The table lists the mean nearest-neighbour distance, formation energy and minimum optical phonon frequency of 16 crystals that contain gallium, calculated with MACE-MPA-0 in MACE 0.3.16. Unlike the other columns, the mean atomic mass is fixed by the formula alone.

| crystal | structure | mean nearest-neighbour distance (Å) | mean atomic mass (u) | formation energy (eV/atom) | min. optical phonon at Γ (cm⁻¹) |
|---|---|---|---|---|---|
| GaIn3Sb4 | Pmm2 | 2.7761 | 112.7 | −0.126 | 42 |
| Ga3InSb4 | Cm | 2.7042 | 101.4 | −0.146 | 43 |
| GaAuAsCl | I2_12_12_1 | 2.4291 | 94.3 | −0.346 | 31 |
| LiGa2Pt | Heusler | 2.6649 | 85.4 | −0.634 | 119 |
| Ga3AlAs4 | Cm | 2.4823 | 67.0 | −0.387 | 63 |
| GaInAg2S4 | I-4 | 2.4058 | 66.1 | −0.485 | 41 |
| GaNi2As | Pmc2_1 | 2.3672 | 65.5 | −0.317 | 83 |
| CaGa6 | Pm-3m | 2.6293 | 65.5 | 0.155 | −39 |
| Ga2AgAuO4 | P-6m2 | 2.0509 | 63.5 | −1.332 | 50 |
| Sc2Ga4FeGe2 | I4/mmm | 2.5708 | 63.3 | −0.448 | 71 |
| GaInCd4O6 | P2/m | 2.2291 | 60.8 | −1.174 | −194 |
| Ga7As3PN3 | R3m | 2.1580 | 56.1 | −0.158 | 35 |
| MgMn2GaNi4 | R-3m | 2.5130 | 54.8 | −0.212 | 105 |
| AlGaHgO4 | R3m | 1.9839 | 51.6 | −1.758 | 44 |
| AlGa4N5 | I-4 | 1.9336 | 37.6 | −0.712 | 177 |
| Li2GaInO4 | C2/m | 2.0671 | 32.8 | −1.950 | 142 |

Most crystals with a larger mean nearest-neighbour distance also show a higher mean atomic mass. The tendency does not hold for CaGa6 and GaAuAsCl. Although CaGa6 has the larger mean nearest-neighbour distance, 2.6293 Å against 2.4291 Å, its mean atomic mass of 65.5 u is lower than the 94.3 u of GaAuAsCl. Likewise, Sc2Ga4FeGe2 and GaInAg2S4 do not follow the tendency: although the mean nearest-neighbour distance of Sc2Ga4FeGe2 (2.5708 Å) is larger than that of GaInAg2S4 (2.4058 Å), the mean atomic mass of Sc2Ga4FeGe2 (63.3 u) is lower than that of GaInAg2S4 (66.1 u). Of all entries, GaIn3Sb4 has the largest mean nearest-neighbour distance (2.7761 Å). The smallest belongs to AlGa4N5 (1.9336 Å). Phonon frequencies listed as negative are imaginary. A structure with any such frequency is not stable in this form.